**Crystals of space group Amm2: calculated mean nearest-neighbour distance, density and formation energy**

Collected here are the mean nearest-neighbour distance, density and formation energy of 16 crystals of space group Amm2. None of the values is taken from experiment, since each was obtained in a PBE calculation with VASP.

| crystal | mean nearest-neighbour distance (Å) | density (g/cm³) | formation energy (eV/atom) |
|---|---|---|---|
| Mg14ZnIn | 3.1041 | 2.423 | -0.019 |
| Sc2TiFeO6 | 1.8837 | 2.868 | -2.795 |
| ZrHf3N2 | 2.2392 | 11.566 | -1.255 |
| TiZnBi2O6 | 1.9395 | 6.652 | -1.793 |
| Mn3Co3Ge2 | 2.4932 | 8.596 | -0.072 |
| MgV2SnO8 | 1.8606 | 4.128 | -1.975 |
| TiTaNb5Ru7 | 2.6603 | 10.504 | -0.305 |
| Li4Fe3MoP4 | 2.3830 | 4.072 | -0.601 |
| Cd4Cu7Ag | 2.6387 | 8.880 | 0.027 |
| W3MoC4 | 2.2037 | 13.721 | -0.198 |
| TaVIn2O8 | 1.8449 | 5.507 | -2.140 |
| Y2Fe5Ni5 | 2.5053 | 7.322 | -0.189 |
| K4BiSbO5 | 2.2915 | 3.727 | -1.347 |
| Hf3GeO8 | 2.0083 | 8.494 | -3.008 |
| Hf3Zn4W3 | 2.5320 | 13.300 | 0.150 |
| In3Pt3BC | 2.3584 | 9.209 | 0.252 |

At the upper end of the formation energy values stands In3Pt3BC with 0.252 eV/atom, and at the lower end stands Hf3GeO8 with -3.008 eV/atom. As a rule, though not without exceptions, the crystals with a higher formation energy are also those with a larger mean nearest-neighbour distance. One pair that departs from this trend is In3Pt3BC and TiTaNb5Ru7. Although the formation energy of In3Pt3BC is higher (0.252 eV/atom compared with -0.305 eV/atom), its mean nearest-neighbour distance of 2.3584 Å is smaller than the 2.6603 Å found for TiTaNb5Ru7. For the 6 crystals that contain oxygen, the mean formation energy is -2.176 eV/atom, and for all other crystals in the table it is -0.221 eV/atom.